Formation energy and volume per atom computed for crystals that contain bismuth

We used MACE 0.3.16 with MACE-MPA-0 to calculate the formation energy and volume per atom of 13 crystals that contain bismuth, and the table summarizes what came out.

| crystal | structure | formation energy (eV/atom) | volume per atom (Å³) |
|---|---|---|---|
| La3Al4BiO12 | Im-3m | -3.1291 | 11.11 |
| AlBiO3 | R3c | -2.2317 | 11.62 |
| LiBiO3 | R-3c | -1.3423 | 12.49 |
| KRu2BiO6 | P4/mmm | -1.2071 | 12.63 |
| NaHf2BiO6 | I-42m | -2.7996 | 13.46 |
| NaBiO3 | R-3 | -1.3260 | 15.04 |
| Ba2TaBiO6 | P4/mmm | -2.5629 | 16.36 |
| Ni3Sn3Bi | Cm | -0.1676 | 19.10 |
| ZnInNiBi | P3m1 | -0.0605 | 20.95 |
| RbBiO2 | C2/c | -1.4884 | 23.28 |
| Ga6Bi5Sb | Pmm2 | -0.0198 | 32.06 |
| GeBi2Te2Se2 | Pmm2 | -0.1546 | 32.07 |
| NaBiTe2 | R-3m | -0.5797 | 33.59 |

- There is a general tendency for the volume per atom to be larger where the formation energy is higher.
- LiBiO3 and Ba2TaBiO6 run against this tendency. Although the formation energy of LiBiO3 is higher, -1.3423 eV/atom as against -2.5629 eV/atom, its volume per atom (12.49 Å³) is smaller than that of Ba2TaBiO6 (16.36 Å³).
- The 8 crystals that contain oxygen have a mean formation energy of -2.0109 eV/atom, compared with -0.1964 eV/atom for the others.
- The formation energy is highest for Ga6Bi5Sb (-0.0198 eV/atom) and lowest for La3Al4BiO12 (-3.1291 eV/atom).

Whether every one of these crystals can actually be made is not something these calculations show, and some are known only on paper.